**Calculated band gaps of crystals of three elements**

We report the band gaps of 8 crystals of three elements. The values were obtained from PBE calculations in VASP. The crystal structures had been relaxed beforehand with a different method, PBEsol. The calculations do not provide the mean atomic mass. It is obtained from the formula of each crystal. Band gaps calculated with PBE are usually smaller than measured ones.

| crystal | structure | mean atomic mass (u) | band gap (eV) |
|---|---|---|---|
| K2Si2O5 | I4_1/a | 23.8 | 4.5 |
| LaAlO3 | cubic perovskite | 42.8 | 3.5 |
| NbBiO4 | Cmmm | 61.0 | 1.3 |
| Cd3Te2Se | Imm2 | 111.9 | 0.6 |
| Na2IrO3 | C2/m | 47.7 | 0.0 |
| Ni2SbAs | P-6m2 | 78.5 | 0.0 |
| TaCuTe3 | Amm2 | 125.5 | 0.0 |
| NbSb2O3 | P4/mmm | 64.1 | 0.0 |

The 5 crystals that contain oxygen have a mean band gap of 1.9 eV, compared with 0.2 eV for the others. Crystals with a larger band gap tend to have a lower mean atomic mass. Cd3Te2Se and Na2IrO3 run against this tendency. Cd3Te2Se has the larger band gap of the two (0.6 eV against 0.0 eV), yet its mean atomic mass is higher (111.9 u against 47.7 u).